### Crystals with the half-Heusler structure: shear modulus, density and transverse speed of sound

Each row holds one of 10 crystals with the half-Heusler structure, together with its shear modulus, density and transverse speed of sound. The values come from LDA calculations run in SIESTA.

```
crystal,shear modulus (GPa),density (g/cm³),transverse speed of sound (km/s)
YPtBi,48.0,11.313,2.1
HfPtGe,69.8,13.303,2.3
ZrPtGe,65.6,10.493,2.5
YNiBi,60.6,9.318,2.5
VIrSi,80.9,9.905,2.9
TaFeSb,100.4,11.877,2.9
VFeSb,76.1,8.212,3.0
ZrCoAs,90.7,7.903,3.4
ZrCoP,95.2,6.815,3.7
LiAlGe,56.6,3.414,4.1
```

Sorting by density brings out a trend: the transverse speed of sound is mostly lower where the density is higher, even if not in every case. Against this tendency, TaFeSb has a higher density than ZrPtGe (11.877 g/cm³ against 10.493 g/cm³) but a higher transverse speed of sound (2.9 km/s against 2.5 km/s). The 3 crystals that contain platinum have a mean density of 11.703 g/cm³. For the others, the mean is 8.206 g/cm³.